## Results for point defects in crystals that contain titanium: density of states near the Fermi level, maximum shift of a host atom and defect formation energy

The table lists density of states near the Fermi level, maximum shift of a host atom and defect formation energy for 11 point defects in crystals that contain titanium, calculated with r2SCAN in VASP.

| crystal | crystal structure | defect | DOS within 0.4 eV of the Fermi level (states/eV per atom) | max. shift of a host atom (Å) | defect formation energy (eV) |
|---|---|---|---|---|---|
| Ti2Cd | I4/mmm | Ti vacancy, cell of 26 atoms | 0.797 | 0.056 | 2.81 |
| ZrHfTiN3 | P3m1 | N vacancy (next to 3 Ti and 3 Zr), cell of 23 atoms | 0.375 | 0.091 | 3.38 |
| TiAl6Mo | C2/m | Mo-on-Al antisite (next to 8 Al, 1 Mo and 3 Ti), cell of 24 atoms | 0.405 | 0.092 | 1.39 |
| NaTi2O4 | spinel | Na vacancy, cell of 27 atoms | 0.315 | 0.057 | 1.84 |
| Hf2TiCN2 | P-3m1 | Ti vacancy, cell of 23 atoms | 0.199 | 0.107 | 3.29 |
| ZrTiN2 | P-6m2 | N vacancy, cell of 35 atoms | 0.326 | 0.154 | 3.31 |
| Ti8CN3 | P-4m2 | N vacancy (site 2 of 2), cell of 23 atoms | 0.651 | 0.082 | 5.02 |
| TiTaSi4 | F222 | Ti-on-Si antisite (10-fold site), cell of 36 atoms | 0.302 | 0.101 | 0.74 |
| HfTi3C2N2 | Pmmm | Hf vacancy, cell of 31 atoms | 0.252 | 0.094 | 6.76 |
| TiTa3C4 | Cmmm | Ti-on-Ta antisite (site 2 of 2), cell of 32 atoms | 0.299 | 0.024 | −0.92 |
| Ti3Be2Ga | P-3m1 | Ga-on-Be antisite, cell of 36 atoms | 0.661 | 0.572 | −0.35 |

The defect formation energy ranges from −0.92 eV for the Ti-on-Ta antisite in TiTa3C4 up to 6.76 eV for the Hf vacancy in HfTi3C2N2. Knowing the defect formation energy of a crystal in this table tells little about its density of states near the Fermi level. Averaged over the 5 crystals that contain nitrogen, the defect formation energy is 4.35 eV, against 0.92 eV for the rest. The defect energies are for neutral defects, with atoms exchanged with the pure elements.